Values for maximum gap near the Fermi level, maximum atomic spin moment and change in volume per atom of 11 point defects in crystals that contain oxygen come from PBE calculations run in Quantum ESPRESSO.

| crystal | crystal structure | defect | max. gap near the Fermi level (eV) | max. spin moment of an atom (μB) | change in volume (%) |
|---|---|---|---|---|---|
| Al2O3 | R-3c | Zr-doped, cell of 40 atoms | 5.349 | 0.4 | 3.5 |
| ZrO2 | P4_2/nmc | La-doped, cell of 24 atoms | 4.033 | 0.1 | 4.9 |
| YAlO3 | R-3c | 8.33% N | 3.676 | 0.5 | 1.0 |
| Li2MgPbP2O8 | P-3 | 12.5% N | 2.857 | 0.5 | 2.2 |
| YTaO4 | C2/c | 25% Ti | 2.775 | 0.8 | -3.7 |
| BaTiO3 | Amm2 | 8.33% Cl | 1.910 | 0.3 | 6.1 |
| Li2NbBiO6 | R-3 | Zr-doped, cell of 40 atoms | 1.155 | 0.1 | 1.4 |
| MgZnO2 | R3m | P-doped, +3% biaxial strain in the (0001) plane, cell of 28 atoms | 0.738 | 0.3 | 3.0 |
| HfTiGe2O8 | Cmmm | V-doped, cell of 24 atoms | 0.616 | 0.8 | 0.4 |
| MgZn3O4 | P-43m | 8.33% Cu | 0.433 | 0.6 | -0.3 |
| LiCoO2 | R-3m | F-doped, cell of 28 atoms | 0.311 | 0.3 | 1.4 |

The change in volume per atom and the maximum atomic spin moment tend to move in opposite directions: larger change in volume per atom, smaller maximum atomic spin moment. Compare Zr-doped Al2O3 and Zr-doped Li2NbBiO6: the change in volume per atom of Zr-doped Al2O3 is larger (3.5 % against 1.4 %), while its maximum atomic spin moment is larger (0.4 μB against 0.1 μB). At 6.1 %, the change in volume per atom of BaTiO3 with 8.33% Cl is the largest here. The change in volume per atom of YTaO4 with 25% Ti, -3.7 %, is the smallest.